For 20 crystals of space group P4/nmm, the mean nearest-neighbour distance and density were calculated with PET-MAD-S 1.6 using UPET. The results are given below. The column of mean atomic mass follows from composition alone.

<table>
<tr><th>crystal</th><th>mean nearest-neighbour distance (Å)</th><th>density (g/cm³)</th><th>mean atomic mass (u)</th></tr>
<tr><td>ZrAg</td><td>2.9088</td><td>8.22</td><td>100</td></tr>
<tr><td>Ag2IBr</td><td>2.8617</td><td>6.53</td><td>106</td></tr>
<tr><td>TiTa</td><td>2.8447</td><td>10.75</td><td>114</td></tr>
<tr><td>Cd2TeSe</td><td>2.8260</td><td>6.95</td><td>108</td></tr>
<tr><td>ZrPtGe</td><td>2.7338</td><td>9.45</td><td>120</td></tr>
<tr><td>SrSbP</td><td>2.6467</td><td>4.60</td><td>80</td></tr>
<tr><td>CuW</td><td>2.5872</td><td>14.56</td><td>124</td></tr>
<tr><td>TiCu</td><td>2.5824</td><td>6.54</td><td>56</td></tr>
<tr><td>AlAu</td><td>2.5805</td><td>10.97</td><td>112</td></tr>
<tr><td>WSiAs</td><td>2.5649</td><td>10.39</td><td>96</td></tr>
<tr><td>CuPt</td><td>2.5612</td><td>15.87</td><td>129</td></tr>
<tr><td>PdMoGe</td><td>2.5501</td><td>9.72</td><td>92</td></tr>
<tr><td>MgCuP</td><td>2.4842</td><td>4.42</td><td>40</td></tr>
<tr><td>RuSiGe</td><td>2.4207</td><td>7.38</td><td>67</td></tr>
<tr><td>CuBiSeO</td><td>2.4179</td><td>8.77</td><td>92</td></tr>
<tr><td>ZrHfN2</td><td>2.2619</td><td>10.39</td><td>74</td></tr>
<tr><td>Hf2CN</td><td>2.2495</td><td>13.15</td><td>96</td></tr>
<tr><td>ZrSiO</td><td>2.2419</td><td>5.64</td><td>45</td></tr>
<tr><td>KSrZrNbO6</td><td>2.1740</td><td>4.97</td><td>41</td></tr>
<tr><td>VAlN</td><td>1.9825</td><td>4.64</td><td>31</td></tr>
</table>

In most cases, a higher mean atomic mass goes with a larger mean nearest-neighbour distance. The tendency does not hold for CuPt and ZrAg. Although CuPt has the higher mean atomic mass, 129 u compared with 100 u, its mean nearest-neighbour distance of 2.5612 Å is smaller than the 2.9088 Å of ZrAg.